The table that follows gathers 10 crystals that contain hafnium together with their densities of states near the Fermi level. The values are not measured but calculated, with PW91 as implemented in FLEUR. The atomic positions and cell shapes are those obtained by an earlier relaxation with PBEsol. I have included the mean atomic mass for reference. It is taken from the formula, not computed.

| crystal | structure | mean atomic mass (u) | DOS within 0.2 eV of the Fermi level (states/eV per atom) |
|---|---|---|---|
| HfW2 | cubic Laves | 182 | 0.4 |
| Zr3Hf2Al | R32 | 110 | 0.9 |
| HfTa2SiC2 | P-3m1 | 99 | 0.6 |
| HfN | rock salt | 96 | 0.3 |
| Hf2CuAuSi4 | P-4m2 | 91 | 0.4 |
| HfTiTa2Si4 | Pmmm | 88 | 0.5 |
| HfTa2Si6 | C222 | 79 | 0.2 |
| ZrHf2MoN4 | P2/m | 75 | 0.3 |
| HfNbN2 | P-6m2 | 75 | 0.3 |
| ZrHfTi2N4 | Pmm2 | 53 | 0.3 |

No crystal in the table exceeds Zr3Hf2Al in density of states near the Fermi level (0.9 states/eV per atom), and none falls below HfTa2Si6 (0.2 states/eV per atom). By and large, mean atomic mass and density of states near the Fermi level move in the same direction in this table. A counterexample: HfTa2Si6 (mean atomic mass 79 u, density of states near the Fermi level 0.2 states/eV per atom) and ZrHfTi2N4 (mean atomic mass 53 u, density of states near the Fermi level 0.3 states/eV per atom). The mean atomic mass of HfTa2Si6 is higher, yet its density of states near the Fermi level is lower. Among the crystals that contain nitrogen, of which there are 4, the density of states near the Fermi level averages 0.3 states/eV per atom, while among the rest it averages 0.5 states/eV per atom.